### Crystals that contain mercury: maximum zone-centre phonon frequency without LO shift, mean nearest-neighbour distance and density

The table below lists the maximum zone-centre phonon frequency without LO shift, mean nearest-neighbour distance and density of 17 crystals that contain mercury, as calculated with PET-OMAD-S in UPET 0.3.1. The column of mean atomic mass is obtained from the formula of each crystal rather than from the calculations.

```
crystal             max. phonon at Γ, no LO shift (cm⁻¹)  mean nearest-neighbour distance (Å)  density (g/cm³)  mean atomic mass (u)
BaHg3 (Cu3Au type)                                 91.50                                3.464             10.4                 184.8
Hg2TeSe (R3m)                                     159.28                                2.696              8.0                 151.9
CdHg4Te4Se (R3m)                                  160.83                                2.768              7.5                 150.4
Hg5TeSe4 (I-4m2)                                  162.08                                2.677              8.0                 144.6
Hg2PbP2 (Cmcm)                                    464.55                                2.611              9.6                 134.1
ZnCdHgTe3 (Imm2)                                  174.29                                2.731              6.5                 126.9
ZnCdHgTe3 (Cm)                                    177.20                                2.694              6.6                 126.9
ZnCdHgTe3 (P3m1)                                  179.02                                2.723              6.5                 126.9
Hg4PbSe2S3 (I4mm)                                 274.71                                2.663              9.3                 126.4
Zn2Hg2Te3Se (Pm)                                  209.67                                2.614              7.0                 124.2
Ag2HgSiTe4 (I-42m)                                337.57                                2.633              6.4                 119.4
HgCdSe2 (P3m1)                                    180.09                                2.641              6.9                 117.7
MgZnHgTe3 (P3m1)                                  259.55                                2.720              5.8                 112.2
Cd4Hg2Se5S (P3m1)                                 251.91                                2.613              6.4                 106.5
HgSnAsN (P3m1)                                    540.98                                2.262              7.7                 102.1
Ga2HgAs2 (Cmmm)                                   147.02                                2.675              8.0                  98.0
Sr2HgH6 (I4/mmm)                                 1370.77                                2.144              5.7                  42.4
```

At the extremes of the table are Sr2HgH6, whose maximum zone-centre phonon frequency without LO shift of 1370.77 cm⁻¹ is the highest maximum zone-centre phonon frequency without LO shift listed, and BaHg3, whose maximum zone-centre phonon frequency without LO shift of 91.50 cm⁻¹ is the lowest maximum zone-centre phonon frequency without LO shift. A larger mean nearest-neighbour distance is, for the most part, accompanied by a lower maximum zone-centre phonon frequency without LO shift. ZnCdHgTe3 (P3m1) departs from this trend. Its mean nearest-neighbour distance is larger than that of Ga2HgAs2 (2.723 Å against 2.675 Å), yet its maximum zone-centre phonon frequency without LO shift is higher (179.02 cm⁻¹ against 147.02 cm⁻¹).